Results for zinc vacancies in crystals that contain oxygen: outward shift of the neighbours and defect formation energy

This table holds calculated outward shift of the neighbours and defect formation energy for 10 zinc vacancies in crystals that contain oxygen. The calculations were done in the unnamed code at the PBE level.

```
crystal    crystal structure                                      defect  mean outward shift of neighbours (Å)  defect formation energy (eV)
Zn5CoO6                   Cm  Zn vacancy (site 2 of 5), cell of 35 atoms                                  0.33                          2.65
Mg2Zn3O5                 R3m  Zn vacancy (site 2 of 3), cell of 29 atoms                                  0.24                          5.35
Zn6CdO7                 C2/m  Zn vacancy (site 2 of 3), cell of 41 atoms                                  0.18                          3.73
MgZn4CdO6                 Cm  Zn vacancy (site 3 of 4), cell of 35 atoms                                  0.26                          5.39
Mg2ZnCdO4                 Cm  Zn vacancy (site 1 of 2), cell of 31 atoms                                  0.13                          4.36
MgZn3O4                 P3m1  Zn vacancy (site 1 of 3), cell of 31 atoms                                  0.18                          5.42
Mg2ZnHgO4               Amm2                Zn vacancy, cell of 31 atoms                                  0.60                          5.22
MgZnO2                 P-4m2                Zn vacancy, cell of 31 atoms                                  0.25                          5.79
ZnAlInO4                 R3m                Zn vacancy, cell of 48 atoms                                  0.14                          5.85
MgZn5O6                 P3m1  Zn vacancy (site 3 of 5), cell of 35 atoms                                  0.29                          5.37
```

Of the crystals in the table, the Zn vacancy in ZnAlInO4 has the highest defect formation energy (5.85 eV) and the Zn vacancy in Zn5CoO6 the lowest (2.65 eV). We see no clear connection between the outward shift of the neighbours and the defect formation energy of these crystals. The mean defect formation energy is 5.27 eV for the 7 crystals that contain magnesium and 4.08 eV for all others. We treat the defects as neutral, and the energies given are for exchange of atoms with the pure elements.